The following table holds results for 17 point defects in crystals that contain arsenic, namely their change in volume per atom, distance to the site's neighbours and substitution energy. These were computed with PET-OMat-S+D3(BJ) in UPET.

| crystal | crystal structure | defect | change in volume (%) | mean distance to neighbours (Å) | substitution energy (eV) |
|---|---|---|---|---|---|
| GaAs | zinc blende | N-doped, cell of 32 atoms | -4.158 | 2.049 | 0.556 |
| Ga3As2P | P3m1 | C-doped, cell of 24 atoms | -4.013 | 2.058 | 2.561 |
| Ga2InAs3 | P3m1 | C-doped, cell of 36 atoms | -3.288 | 2.136 | 2.129 |
| InAs | zinc blende | Re-doped, cell of 32 atoms | -1.403 | 2.411 | 2.851 |
| Al3Sb2As | P3m1 | Se-doped, cell of 36 atoms | -1.214 | 2.560 | -0.747 |
| Al2Ga2SbAs3 | C2 | P-doped, cell of 32 atoms | -0.823 | 2.382 | -0.248 |
| Ga3AlAs4 | P3m1 | Si-doped, cell of 32 atoms | -0.236 | 2.375 | 1.043 |
| Al3As2P | I-4m2 | Zn-doped, cell of 30 atoms | 0.025 | 2.408 | 1.044 |
| AlCdAsSe | R3m | Ga-doped, cell of 28 atoms | 0.168 | 2.485 | 0.347 |
| Ga5InAs6 | P3m1 | Ge-doped, cell of 48 atoms | 0.444 | 2.505 | 0.971 |
| Ga4InAs3P2 | R3m | Pb-doped, cell of 40 atoms | 0.607 | 2.684 | 1.060 |
| Al6SbAsP4 | Cm | Si-doped, cell of 36 atoms | 0.734 | 2.395 | 2.038 |
| In4As3P | P-43m | Ge-doped, cell of 32 atoms | 0.817 | 2.607 | 1.035 |
| AlGa2As3 | Imm2 | Bi-doped, −1% biaxial strain in the (001) plane, cell of 30 atoms | 1.421 | 2.651 | 1.354 |
| Al2Ga3In3As8 | P3m1 | Pb-doped, cell of 48 atoms | 1.545 | 2.778 | 1.235 |
| OsAs2 | Pnnm | Sb-doped, cell of 24 atoms | 1.589 | 2.589 | 0.500 |
| Al2InAs3 | P3m1 | Pb-doped, −1% biaxial strain in the (0001) plane, cell of 24 atoms | 1.722 | 2.729 | 1.688 |

The largest change in volume per atom in the table belongs to Pb-doped Al2InAs3 (1.722 %), and the smallest to N-doped GaAs (-4.158 %). Across most of the table, the crystals with a larger distance to the site's neighbours are also the ones with a larger change in volume per atom. This does not hold for Se-doped Al3Sb2As and Si-doped Al6SbAsP4. Although Se-doped Al3Sb2As has the larger distance to the site's neighbours of the two (2.560 Å against 2.395 Å), its change in volume per atom is smaller, at -1.214 % against 0.734 %. Likewise, Re-doped InAs has a larger distance to the site's neighbours than Si-doped Ga3AlAs4 (2.411 Å and 2.375 Å), while its change in volume per atom is smaller than that of Si-doped Ga3AlAs4 (-1.403 % and -0.236 %). Compare Se-doped Al3Sb2As and Sb-doped OsAs2: the distance to the site's neighbours is nearly equal (2.560 Å and 2.589 Å), yet the change in volume per atom differs clearly (-1.214 % and 1.589 %).

The energies listed are those of neutral defects, with atoms added or removed by exchange with the pure elements.